Here you find 14 sheets that contain sulfur. For each of them, the layer spacing, band gap, mean nearest-neighbour distance and energy above the bulk were calculated with rev-vdW-DF2 in Quantum ESPRESSO, and the table shows the results.

<table>
<tr><th>crystal</th><th>form</th><th>layer spacing (Å)</th><th>band gap (eV)</th><th>mean nearest-neighbour distance (Å)</th><th>energy above the bulk (J/m²)</th></tr>
<tr><td>Bi3SbTe4S2</td><td>2 layers</td><td>10.01</td><td>0.49</td><td>2.947</td><td>0.335</td></tr>
<tr><td>Hf3TiS8</td><td>2 layers</td><td>5.82</td><td>0.71</td><td>2.487</td><td>0.346</td></tr>
<tr><td>GeBiSbS4</td><td>2 layers</td><td>12.40</td><td>0.58</td><td>2.712</td><td>0.320</td></tr>
<tr><td>NbS2</td><td>4 layers</td><td>6.06</td><td>0.00</td><td>2.479</td><td>0.399</td></tr>
<tr><td>GaIn5Se4S2</td><td>2 layers</td><td>8.31</td><td>0.97</td><td>2.574</td><td>0.265</td></tr>
<tr><td>ZrS2</td><td>2 layers</td><td>5.83</td><td>1.01</td><td>2.567</td><td>0.338</td></tr>
<tr><td>WS2</td><td>3 layers</td><td>6.23</td><td>1.21</td><td>2.417</td><td>0.384</td></tr>
<tr><td>AlGe2SbS5</td><td>2 layers</td><td>15.33</td><td>0.00</td><td>2.598</td><td>0.434</td></tr>
<tr><td>Al2Ge2S5</td><td>2 layers</td><td>15.12</td><td>0.00</td><td>2.519</td><td>0.307</td></tr>
<tr><td>GeBi2Te2S2</td><td>2 layers</td><td>13.39</td><td>0.00</td><td>2.875</td><td>0.349</td></tr>
<tr><td>PdPtTeS</td><td>2 layers</td><td>6.29</td><td>0.00</td><td>2.485</td><td>0.653</td></tr>
<tr><td>GaInSeS</td><td>2 layers</td><td>8.15</td><td>1.09</td><td>2.515</td><td>0.272</td></tr>
<tr><td>GeSb2Te3S</td><td>2 layers</td><td>13.49</td><td>0.00</td><td>2.892</td><td>0.489</td></tr>
<tr><td>TiS2</td><td>2 layers</td><td>6.07</td><td>0.40</td><td>2.441</td><td>0.375</td></tr>
</table>

If you compare the mean nearest-neighbour distance and the layer spacing column, you will see that a larger mean nearest-neighbour distance mostly goes with a larger layer spacing. Bi3SbTe4S2 and AlGe2SbS5 go against this tendency. The mean nearest-neighbour distance is 2.947 Å for Bi3SbTe4S2 and 2.598 Å for AlGe2SbS5, so it is larger for Bi3SbTe4S2, but the layer spacing of Bi3SbTe4S2 is smaller: 10.01 Å compared with 15.33 Å. With 15.33 Å, the layer spacing of AlGe2SbS5 is the largest in this table. The layer spacing of Hf3TiS8, 5.82 Å, is the smallest.